Take 8 crystals of space group Cmcm. Their mean nearest-neighbour distance, bulk modulus and shear modulus were worked out with PET-OMat-S in UPET, and that is what the table shows.

| crystal | mean nearest-neighbour distance (Å) | bulk modulus (GPa) | shear modulus (GPa) |
|---|---|---|---|
| Na9Ga4 | 2.97 | 15.2 | 6.0 |
| K2LiAs | 2.97 | 16.0 | 8.2 |
| AlSb | 2.79 | 36.9 | 11.0 |
| K2NiAs2 | 2.77 | 19.8 | 12.1 |
| Ge3Pb | 2.56 | 45.1 | 24.4 |
| ScHf3N | 2.37 | 110.5 | 65.0 |
| Si3C | 1.94 | 124.2 | 78.5 |
| AlFeCo2 | 2.45 | 182.3 | 99.1 |

If you sort by shear modulus, the mean nearest-neighbour distances tend to drop as you go, so a higher shear modulus mostly goes with a smaller mean nearest-neighbour distance. An exception is AlFeCo2: its shear modulus is higher than that of ScHf3N (99.1 GPa against 65.0 GPa), yet its mean nearest-neighbour distance is larger (2.45 Å against 2.37 Å).